Summary of work function and density of states near the Fermi level across films that contain cadmium

Calculated work function and density of states near the Fermi level for 13 films that contain cadmium are tabulated here. Method: PBE, program: VASP. Relaxation was done separately, with PBEsol, ahead of these calculations.

```
crystal,crystal structure,film,work function (eV),DOS within 0.2 eV of the Fermi level (states/eV per atom)
CaLaCd2(110),Heusler,8.1 Å,3.2,1.0
Li2Al10Cd3(100),–,"7 Å, Li at the surface",3.7,0.4
HfCd(110),–,"9 Å, Cd at the surface",3.7,0.8
Hf2TlCd(110),–,"9 Å, Tl at the surface",4.0,0.9
Al2Cd(100),–,"7 Å, Cd at the surface",4.0,0.4
NbCd3(111),–,"12 Å, Cd at the surface",4.1,1.1
CdNiSn2(10-10),P-3m1,7.3 Å,4.2,0.6
Zn2Al10Cd3(100),–,"7 Å, Zn at the surface",4.2,0.4
Hf4CdAu(110),–,"9 Å, Cd at the surface",4.3,1.3
CdAu(11-20),WC type,10.6 Å,4.3,0.3
CdAg3(0001),P6_3/mmc,9.5 Å,4.5,0.4
CdCoTe2(11-20),R3m,6.4 Å,4.9,1.0
CdCuS2(11-20),P3m1,7.6 Å,5.7,0.5
```

In this set, the density of states near the Fermi level does not follow the work function in any clear way. The density of states near the Fermi level spans 0.3 states/eV per atom (CdAu(11-20)) to 1.3 states/eV per atom (Hf4CdAu(110)).